## Calculated estimated Vickers hardness, formation energy and refractive index in crystals of space group P31m

This table covers 6 crystals of space group P31m. For each crystal it gives estimated Vickers hardness, formation energy and refractive index, as calculated with PBEsol in VASP 6.6.1.

```
crystal       estimated Vickers hardness (GPa)  formation energy (eV/atom)  long-wavelength refractive index
Al2GaB3N6                                21.44                       -0.91                              2.26
AlGa2B3N6                                21.27                       -0.76                              2.30
Al2InSi3C3N3                             19.37                       -0.63                              2.51
AlIn2Si3C3N3                             17.08                       -0.37                              2.60
Si5SnC6                                  24.44                       -0.07                              2.77
SiSn5C6                                  15.14                        0.60                              3.04
```

The refractive index and the formation energy put the crystals in one and the same order. This holds without exception. At 0.60 eV/atom, SiSn5C6 has the highest formation energy in the table. At the other end stands Al2GaB3N6, with -0.91 eV/atom.